This record gives calculated maximum atomic spin moment and maximum gap near the Fermi level for 9 point defects in crystals that contain silicon. The calculations were run in CP2K with LDA. Structural relaxation had been done separately, with PBEsol.

| crystal | crystal structure | defect | max. spin moment of an atom (μB) | max. gap near the Fermi level (eV) |
|---|---|---|---|---|
| SiO2 | P3_221 | 5.56% N | 0.9 | 5.291 |
| Si3N4 | I-43d | 8.33% Al | 0.1 | 3.849 |
| Mg2SiSnO6 | R3 | Ga-doped, cell of 40 atoms | 0.1 | 3.300 |
| Ge2SiN4 | Cc | In-doped, cell of 28 atoms | 0.2 | 2.328 |
| Si3GeO8 | C2/m | 12.5% N | 0.9 | 2.305 |
| Si2GeN4 | Pm | 12.5% Bi | 0.2 | 1.818 |
| SnSiO4 | C222_1 | 12.5% Cl | 0.6 | 1.573 |
| SiC | zinc blende | C vacancy, cell of 53 atoms | 0.0 | 1.473 |
| ZnSiN2 | P3m1 | Cu interstitial, cell of 37 atoms | 0.3 | 0.808 |

A pair with almost equal maximum gap near the Fermi level but distinct maximum atomic spin moment was In-doped Ge2SiN4 and Si3GeO8 with 12.5% N: 2.328 eV and 2.305 eV, against 0.2 μB and 0.9 μB. The data showed no consistent trend between the maximum gap near the Fermi level and the maximum atomic spin moment.